# Calculated minimum direct gaps across crystals that contain calcium

The values of minimum direct gaps in the table come from LDA calculations in PySCF on 12 crystals that contain calcium. We take the crystal structures as relaxed with r2SCAN and do not relax them again. The mean atomic mass does not come from the calculations but follows from the formula.

| crystal | structure | mean atomic mass (u) | minimum direct gap (eV) |
|---|---|---|---|
| CaF2 | P-62m | 26 | 6.830 |
| Ca2MgO3 | P-3m1 | 25 | 4.240 |
| KCaI3 | P4/mbm | 92 | 3.377 |
| Ca2ZnO3 | P-3m1 | 32 | 3.197 |
| SrCa2S3 | P-3m1 | 44 | 3.088 |
| CaSe | rock salt | 60 | 2.934 |
| SrCa2Se3 | P-3m1 | 67 | 2.733 |
| Ca2CdO3 | P-3m1 | 40 | 2.609 |
| SrCa2Te3 | P-3m1 | 92 | 2.471 |
| Ca2TeSe | P-6m2 | 72 | 2.307 |
| CaAlNO | Pmc2_1 | 24 | 2.281 |
| CaC2 | I4/mmm | 21 | 2.243 |

- The table places CaF2 at the top in minimum direct gap, with 6.830 eV, and CaC2 at the bottom, with 2.243 eV.
- We find no clear link between the mean atomic mass and the minimum direct gap in this set.
- Replacing the element by the next one down its group, as in SrCa2S3 3.088 eV, SrCa2Se3 2.733 eV, SrCa2Te3 2.471 eV, decreases the minimum direct gap each time.